## Density and volume per atom of crystals that contain phosphorus: Calculated Values

The density and volume per atom of 20 crystals that contain phosphorus were computed in UPET at the PET-OMat-S level and are listed here. The mean atomic mass column is derived from each formula rather than computed.

```
crystal        structure  density (g/cm³)  mean atomic mass (u)  volume per atom (Å³)
LiMnPO4              I-4            2.859                  22.4                  13.0
Al5BP3N3              Cm            2.750                  23.4                  14.1
AlGa2P3               Cc            3.435                  43.2                  20.9
ScAlAsP           Pmn2_1            3.203                  44.5                  23.0
MnCoP               Pnma            7.097                  48.3                  11.3
Be3BiP              Pmm2            5.353                  53.4                  16.6
CeRu4P12            Im-3            5.757                  53.9                  15.5
InBAsP                Pm            4.956                  57.9                  19.4
AlGaSbP              R3m            4.059                  62.4                  25.5
MnCrSbP             P3m1            6.557                  64.9                  16.4
Al3In3Sb2AsP3       P31m            4.303                  69.7                  26.9
Ga2In2SbP3          Pmm2            4.715                  73.0                  25.7
Ga2SbP            Pmc2_1            4.822                  73.0                  25.2
La2BeP2Te          P-6m2            4.105                  79.4                  32.1
Ga3Sb2P             P3m1            4.976                  80.6                  26.9
Hf3P2SeS2           Amm2            7.674                  92.6                  20.0
Cd3BiAs2P          P-6m2            5.512                 103.9                  31.3
Gd2PSe              R-3m            7.243                 106.1                  24.3
In2BiP               R3m            5.909                 117.4                  33.0
Hg2PBr               R3m            6.730                 128.0                  31.6
```

- At 33.0 Å³, the volume per atom of In2BiP is the largest in the set, and at 11.3 Å³, that of MnCoP is the smallest.
- Crystals with a larger volume per atom mostly have a higher mean atomic mass as well.
- Compare ScAlAsP with MnCrSbP: the volume per atom is 23.0 Å³ against 16.4 Å³, while the mean atomic mass is 44.5 u against 64.9 u, so ScAlAsP has the lower mean atomic mass despite the larger volume per atom.